We look at 17 crystals that contain silver. The table gives their elastic constant C44, elastic constant C13 and transverse speed of sound. The values were calculated in the unnamed code with PBEsol.

| crystal | structure | C44 (GPa) | C13 (GPa) | transverse speed of sound (km/s) |
|---|---|---|---|---|
| Sc2CuAgS4 | I-4 | 10 | 70 | 1.59 |
| TlAgSe2 | I-42d | 19 | 45 | 1.37 |
| GaInAg2Te4 | I-4 | 22 | 40 | 1.64 |
| InAg5 | R32 | 24 | 75 | 1.67 |
| GaCuAg | P3m1 | 25 | 80 | 1.75 |
| SrAgO2 | P4/mmm | 27 | 29 | 2.85 |
| Zn2AlAgTe4 | I-42m | 28 | 42 | 1.93 |
| BaAgAs | P6_3/mmc | 30 | 29 | 2.22 |
| Ga2CuAgSe4 | I-4 | 32 | 55 | 2.06 |
| Al2CuAg | P-6m2 | 38 | 78 | 2.58 |
| Ti2AlAg | P3m1 | 53 | 65 | 3.15 |
| VAg3 | P4/mmm | 65 | 102 | 2.08 |
| LaAg3B2 | P6/mmm | 77 | 107 | 2.54 |
| TiAl5AgMo | P4/mmm | 86 | 86 | 3.84 |
| Cu2AgPt | I4/mmm | 102 | 172 | 2.02 |
| AgMo3 | P4/mmm | 102 | 186 | 2.53 |
| AgRu3 | P4/mmm | 137 | 190 | 3.11 |

The elastic constant C44 and the elastic constant C13 mostly rise together. A crystal with a higher elastic constant C44 usually has a higher elastic constant C13. Not every pair follows the trend. Take BaAgAs and Sc2CuAgS4, with an elastic constant C44 of 30 GPa and 10 GPa. The elastic constant C13 values are 29 GPa and 70 GPa. So the elastic constant C13 of BaAgAs is lower, against the trend.